Calculated volume per atom and band gap for crystals of three elements

The table below lists the volume per atom and band gap of 9 crystals of three elements, calculated with r2SCAN+rVV10 in the unnamed plane-wave code. I added the mean atomic mass for comparison. It comes from the formula, not from the calculations.

```
crystal,structure,volume per atom (Å³),mean atomic mass (u),band gap (eV)
CaCd2Sb2,P-3m1,28.4,101.68,0.56
Ta2Al3Rh,P6_3/mmc,15.1,90.96,0.00
HfCdN2,I4_1/amd,12.6,79.73,1.02
Ge2SeS,Pmn2_1,22.5,64.07,1.19
NaCuSe,P4/nmm,18.4,55.17,0.58
ZnCdO2,R3m,13.7,52.45,0.17
TaVB4,Pmma,8.5,45.86,0.00
SrNbO3,cubic perovskite,13.1,45.70,0.00
MgZnO2,P-4m2,11.7,30.42,2.48
```

Of all the crystals here, CaCd2Sb2 has the largest volume per atom (28.4 Å³), while TaVB4 has the smallest (8.5 Å³). There is a general tendency for the volume per atom and the mean atomic mass to rise together, though not in every case. Compare Ge2SeS and Ta2Al3Rh: the volume per atom is larger for Ge2SeS (22.5 Å³, against 15.1 Å³), but the mean atomic mass is lower (64.07 u, against 90.96 u).